**Values of density of states near the Fermi level and Fermi velocity calculated for crystals of two elements**

The table lists the density of states near the Fermi level and Fermi velocity of 10 crystals of two elements, calculated with PBEsol in SIESTA 5.4.2. Structural relaxation preceded these calculations and used r2SCAN. The mean atomic mass is independent of the calculations, being determined by the formula.

\begin{tabular}{lrrr}
\hline
crystal & DOS within 0.2 eV of the Fermi level (states/eV per atom) & mean atomic mass (u) & mean Fermi velocity (×10⁵ m/s) \\
\hline
LaAu2 (P6/mmm) & 0.767 & 177.6 & 4.8 \\
LaBi (rock salt) & 0.153 & 173.9 & 5.2 \\
PdPt (P4/mmm) & 1.899 & 150.8 & 3.2 \\
WMo (Cmme) & 0.550 & 139.9 & 7.3 \\
RhRu (C2/m) & 1.145 & 102.0 & 4.1 \\
AlRu3 (Immm) & 0.927 & 82.5 & 3.2 \\
ZnCu (CsCl type) & 0.243 & 64.5 & 13.6 \\
MoP (NiAs type) & 0.436 & 63.5 & 5.8 \\
MoP (rock salt) & 1.252 & 63.5 & 3.8 \\
CrN (WC type) & 0.681 & 33.0 & 3.4 \\
\hline
\end{tabular}

Ordered by density of states near the Fermi level, the crystals fall roughly into the reverse order of Fermi velocity. Compared with LaBi, WMo has a higher density of states near the Fermi level (0.550 states/eV per atom against 0.153 states/eV per atom) but a higher Fermi velocity (7.3 ×10⁵ m/s against 5.2 ×10⁵ m/s), contrary to the trend.